Calculated formation energy and volume per atom for crystals that contain gallium

This table holds calculated values of formation energy and volume per atom for 17 crystals that contain gallium. The calculations used PET-OMAD-S and were run in UPET 0.3.1. The mean atomic mass column is computed from the chemical formula alone.

\begin{tabular}{lrrr}
\hline
crystal & formation energy (eV/atom) & volume per atom (Å³) & mean atomic mass (u) \\
\hline
GaInSb2 (Cm) & -0.09 & 31.47 & 107.0 \\
SrZnGaPt (R3m) & -0.61 & 22.18 & 104.5 \\
GaTlSeS (Fmmm) & -0.57 & 24.20 & 96.3 \\
GaIn4Sb3P2 (Imm2) & -0.12 & 29.22 & 95.6 \\
GaTlAsP (R3m) & -0.05 & 24.90 & 95.0 \\
Ga3In2SbAs4 (R3m) & -0.21 & 26.09 & 86.0 \\
AlGaInSb2P (C222\_1) & -0.16 & 27.41 & 81.0 \\
AlGa3SbAs3 (Pmm2) & -0.26 & 24.20 & 72.8 \\
GaAlAs2 (Cc) & -0.36 & 22.83 & 61.6 \\
ScGa2 (cubic Laves) & -0.55 & 16.99 & 61.5 \\
Al4GaAs4P (R3m) & -0.43 & 22.34 & 50.8 \\
Ti2AlGa (Pmmm) & -0.47 & 15.41 & 48.1 \\
Al2GaAs2N (P3m1) & -0.37 & 18.24 & 47.9 \\
Ga5InN6 (P3m1) & -0.47 & 12.04 & 45.6 \\
YSc2AlGa2N6 (Pmm2) & -1.17 & 10.78 & 35.8 \\
Sc10GaInN12 (C2/m) & -1.73 & 11.13 & 33.4 \\
Al5GaP6 (Pmm2) & -0.54 & 20.41 & 32.5 \\
\hline
\end{tabular}

GaInSb2 reaches the largest volume per atom in the table (31.47 Å³), while YSc2AlGa2N6 has the smallest (10.78 Å³). The formation energy and the volume per atom tend to move together. Where the formation energy is higher, the volume per atom is mostly larger too. Al2GaAs2N and GaTlSeS go against this tendency. Al2GaAs2N has the higher formation energy (-0.37 eV/atom against -0.57 eV/atom), yet its volume per atom, 18.24 Å³, is smaller than that of GaTlSeS, 24.20 Å³. Another exception appears for Ga5InN6 and SrZnGaPt. The formation energy of Ga5InN6 is higher (-0.47 eV/atom against -0.61 eV/atom), while its volume per atom of 12.04 Å³ is smaller than the 22.18 Å³ of SrZnGaPt.